### Crystals that contain hafnium: mean nearest-neighbour distances

The table lists the mean nearest-neighbour distances of 18 crystals that contain hafnium, calculated with CHGNet 0.3.0 in the chgnet package. The mean atomic mass is derived from the formula alone.

<table>
<tr><th>crystal</th><th>mean atomic mass (u)</th><th>mean nearest-neighbour distance (Å)</th></tr>
<tr><td>Hf3Si2 (P4/mbm)</td><td>118.3</td><td>2.647</td></tr>
<tr><td>HfMn6Sn6 (P6/mmm)</td><td>93.9</td><td>2.740</td></tr>
<tr><td>HfSO (half-Heusler)</td><td>75.5</td><td>2.489</td></tr>
<tr><td>Hf3WO8 (Pmmm)</td><td>70.6</td><td>2.196</td></tr>
<tr><td>HfWO5 (Pmma)</td><td>63.2</td><td>1.942</td></tr>
<tr><td>Hf2SiPbO8 (P2)</td><td>60.0</td><td>1.925</td></tr>
<tr><td>ZrHfO4 (I4_1md)</td><td>55.6</td><td>2.101</td></tr>
<tr><td>ZrHfTi2S8 (Pm)</td><td>51.8</td><td>2.505</td></tr>
<tr><td>LiHf2FeO6 (Amm2)</td><td>51.6</td><td>1.962</td></tr>
<tr><td>HfVO4 (Cmmm)</td><td>48.9</td><td>1.976</td></tr>
<tr><td>HfTiO4 (Pmmm)</td><td>48.4</td><td>2.011</td></tr>
<tr><td>Zr3HfO8 (I-42m)</td><td>48.3</td><td>2.073</td></tr>
<tr><td>Zr3HfO8 (P-4m2)</td><td>48.3</td><td>2.086</td></tr>
<tr><td>ZrHfVO6 (P3m1)</td><td>46.3</td><td>2.110</td></tr>
<tr><td>HfSiO4 (I4_1md)</td><td>45.1</td><td>1.824</td></tr>
<tr><td>HfSiO4 (Cmmm)</td><td>45.1</td><td>1.854</td></tr>
<tr><td>HfSiGeO6 (P2)</td><td>41.7</td><td>1.704</td></tr>
<tr><td>ZrHfTiSiO8 (I-4m2)</td><td>39.5</td><td>1.793</td></tr>
</table>

The mean atomic mass and the mean nearest-neighbour distance mostly rise together across the table. Hf2SiPbO8 runs against this: its mean atomic mass is higher than that of ZrHfVO6 (60.0 u against 46.3 u), yet its mean nearest-neighbour distance is smaller (1.925 Å against 2.110 Å). A near match in mean atomic mass (51.8 u for ZrHfTi2S8, 51.6 u for LiHf2FeO6) comes with a clear gap in mean nearest-neighbour distance (2.505 Å against 1.962 Å). Whether each of these crystals can be made is not settled by such calculations. Some of them exist only on paper.